# Effective hole mass, volume per atom and minimum direct gap in crystals of space group Amm2

For 17 crystals of space group Amm2, the table gives the effective hole mass, volume per atom and minimum direct gap as calculated with r2SCAN in the unnamed plane-wave code.

\begin{tabular}{lrrr}
\hline
crystal & hole mass (mₑ) & volume per atom (Å³) & minimum direct gap (eV) \\
\hline
KScTi2O6 & 1.61 & 11.8 & 3.5 \\
ScVPb2O6 & 0.59 & 13.7 & 2.6 \\
RbLuTi2O6 & 1.51 & 12.1 & 3.3 \\
ZrTiPb2O6 & 0.59 & 13.7 & 2.7 \\
KLuTi2O6 & 1.46 & 11.7 & 3.2 \\
NaLuTi2O6 & 1.49 & 11.5 & 3.3 \\
Ga4AsP3 & 0.20 & 20.8 & 1.7 \\
MgZnCd2O4 & 0.49 & 13.9 & 0.8 \\
GePN3 & 0.85 & 11.8 & 1.6 \\
Al2Ga2SbAs3 & 0.17 & 24.4 & 0.5 \\
SnP2H5CI3 & 0.79 & 26.1 & 1.6 \\
MgCdH3F & 0.70 & 11.5 & 2.9 \\
ScNbPb2O6 & 0.62 & 14.0 & 3.2 \\
SnPN3 & 0.90 & 13.7 & 2.0 \\
PbP2H5CI3 & 0.74 & 25.4 & 1.7 \\
NaLaZr2O6 & 1.48 & 14.1 & 4.2 \\
KScZr2O6 & 1.80 & 14.1 & 4.2 \\
\hline
\end{tabular}

Where the minimum direct gap is larger, the effective hole mass tends to be larger too. The tendency fails for ZrTiPb2O6 against GePN3: the minimum direct gap of ZrTiPb2O6 is larger (2.7 eV versus 1.6 eV), and still its effective hole mass is smaller (0.59 mₑ versus 0.85 mₑ). Calculations of this kind do not tell us whether all of these crystals can be made. Some of them exist only on paper.